# Table of mean nearest-neighbour distance, band gap and density for crystals of space group Pccn

Calculations with PBEsol, run in VASP 6.6.1, provide the mean nearest-neighbour distance, band gap and density of the 8 crystals of space group Pccn below. The formula of each crystal fixes its mean atomic mass, so this column is not a calculated result.

```json
[
  {"crystal": "CO2", "mean atomic mass (u)": 14.7, "mean nearest-neighbour distance (Å)": 1.365, "band gap (eV)": 5.767, "density (g/cm³)": 3.04},
  {"crystal": "SiO2", "mean atomic mass (u)": 20.0, "mean nearest-neighbour distance (Å)": 1.616, "band gap (eV)": 5.549, "density (g/cm³)": 2.41},
  {"crystal": "P2O3", "mean atomic mass (u)": 22.0, "mean nearest-neighbour distance (Å)": 1.643, "band gap (eV)": 2.105, "density (g/cm³)": 2.49},
  {"crystal": "GeO2", "mean atomic mass (u)": 34.9, "mean nearest-neighbour distance (Å)": 1.731, "band gap (eV)": 3.226, "density (g/cm³)": 3.60},
  {"crystal": "As2O3", "mean atomic mass (u)": 39.6, "mean nearest-neighbour distance (Å)": 1.839, "band gap (eV)": 2.858, "density (g/cm³)": 4.24},
  {"crystal": "Y2O3", "mean atomic mass (u)": 45.2, "mean nearest-neighbour distance (Å)": 2.196, "band gap (eV)": 3.089, "density (g/cm³)": 5.20},
  {"crystal": "SnO2", "mean atomic mass (u)": 50.2, "mean nearest-neighbour distance (Å)": 1.955, "band gap (eV)": 0.509, "density (g/cm³)": 4.62},
  {"crystal": "Bi2O3", "mean atomic mass (u)": 93.2, "mean nearest-neighbour distance (Å)": 2.129, "band gap (eV)": 2.220, "density (g/cm³)": 8.87}
]
```

Of all entries, CO2 has the largest band gap (5.767 eV) and SnO2 the smallest band gap (0.509 eV). The table shows a tendency for the mean atomic mass to be lower when the band gap is larger. Compared with P2O3, Y2O3 has a larger band gap (3.089 eV against 2.105 eV) and still a mean atomic mass that is higher (45.2 u against 22.0 u).